Computed work function, surface energy and mean nearest-neighbour distance for a set of films with (001) faces

Below we give the work function, surface energy and mean nearest-neighbour distance for 8 films with (001) faces, as calculated with AM05 in SIESTA.

| crystal | crystal structure | film | work function (eV) | surface energy (J/m²) | mean nearest-neighbour distance (Å) |
|---|---|---|---|---|---|
| BaPb(001) | Cmcm | 7.2 Å | 2.137 | 0.6 | 3.346 |
| Hf3C2N(001) | I4/mmm | 6.9 Å | 3.188 | 2.1 | 2.232 |
| CaBi2(001) | Cmcm | 9.1 Å | 3.276 | 0.6 | 3.141 |
| Fe(001) | bcc | 11.2 Å | 3.519 | 3.3 | 2.408 |
| PdBiSb(001) | P-1 | 19.0 Å | 3.814 | 0.4 | 2.776 |
| Al2CuAg2(001) | Immm | 6.8 Å | 4.107 | 1.5 | 2.679 |
| NiCu2Sn(001) | Cmcm | 8.7 Å | 4.435 | 1.5 | 2.538 |
| NiSi(001) | P2_13 | 11.3 Å | 4.622 | 1.3 | 2.312 |

The table spans mean nearest-neighbour distance values between 2.232 Å, for Hf3C2N(001), and 3.346 Å, for BaPb(001). The surface energy and the mean nearest-neighbour distance run in opposite directions: where the surface energy is higher, the mean nearest-neighbour distance is usually smaller. One exception is BaPb(001): its surface energy is higher than that of PdBiSb(001) (0.6 J/m² against 0.4 J/m²), yet its mean nearest-neighbour distance is larger (3.346 Å against 2.776 Å).